## Calculated surface energy and work function for films with (001) faces

We use VASP 6.6.1 to calculate, with PBEsol, the surface energy and work function of 15 films with (001) faces. The table collects the results.

```
crystal        crystal structure    film  surface energy (J/m²)  work function (eV)
AuO2(001)               I4_1/amd  11.8 Å                    1.5                 6.5
TiW2(001)                   Fmmm  20.0 Å                    3.2                 5.1
Cr3S4(001)                  C2/m  10.4 Å                    1.6                 5.0
Au(001)                   I4/mmm  10.1 Å                    1.4                 4.9
PtSi(001)                   Pnma  14.8 Å                    1.7                 4.8
NiCu2(001)                I4/mmm  15.8 Å                    1.8                 4.8
NiPdSiGe(001)             P2_1/m  18.0 Å                    1.5                 4.6
Cu4Pt(001)                  Immm  13.0 Å                    2.0                 4.4
RuO2(001)                 rutile  20.1 Å                    2.0                 4.4
Al9Pt2(001)               P2_1/c   4.4 Å                    1.5                 4.4
AlAu(001)                   Pnma  12.5 Å                    1.4                 4.4
PtBi2(001)                  Pa-3  10.1 Å                    0.6                 4.1
In(001)                   I4/mmm   4.3 Å                    0.6                 3.9
TaC(001)               rock salt   6.7 Å                    1.8                 3.6
HfNb2CN2(001)               Immm  14.1 Å                    2.3                 3.3
```

We see no clear link between the surface energy and the work function here. Of all entries, AuO2(001) shows the largest work function (6.5 eV), while HfNb2CN2(001) shows the smallest work function (3.3 eV).